**The band gap and effective hole mass of crystals that contain niobium**

This table holds calculated values of the band gap and effective hole mass for 9 crystals that contain niobium, obtained with PBE in CP2K. We use crystal structures that were relaxed beforehand with PBEsol. We take the mean atomic mass directly from the formula rather than from the calculations.

| crystal | structure | mean atomic mass (u) | band gap (eV) | hole mass (mₑ) |
|---|---|---|---|---|
| K2Li8NbSbO10 | P1 | 23.11 | 3.656 | 2.6 |
| LaYTaNbO8 | C2 | 52.47 | 3.633 | 2.0 |
| Y2TaNbO8 | P-1 | 48.30 | 3.548 | 1.8 |
| YNbO4 | P2/c | 40.97 | 3.410 | 1.8 |
| YNbO4 | P2_1 | 40.97 | 2.604 | 1.7 |
| Ba2YNbO6 | Fm-3m | 55.25 | 3.012 | 1.3 |
| Li2TaNbS6 | R3 | 48.01 | 0.995 | 0.8 |
| NbInSn2O6 | P4/mmm | 54.11 | 1.165 | 0.7 |
| TaNb2N5 | Cmc2_1 | 54.60 | 0.936 | 0.6 |

- In most cases, a crystal with a larger band gap also has a larger effective hole mass.
- Ba2YNbO6 and YNbO4 (P2_1) go against this tendency: Ba2YNbO6 has the larger band gap (3.012 eV against 2.604 eV), yet its effective hole mass is smaller (1.3 mₑ against 1.7 mₑ).
- The effective hole mass ranges from 0.6 mₑ for TaNb2N5 to 2.6 mₑ for K2Li8NbSbO10.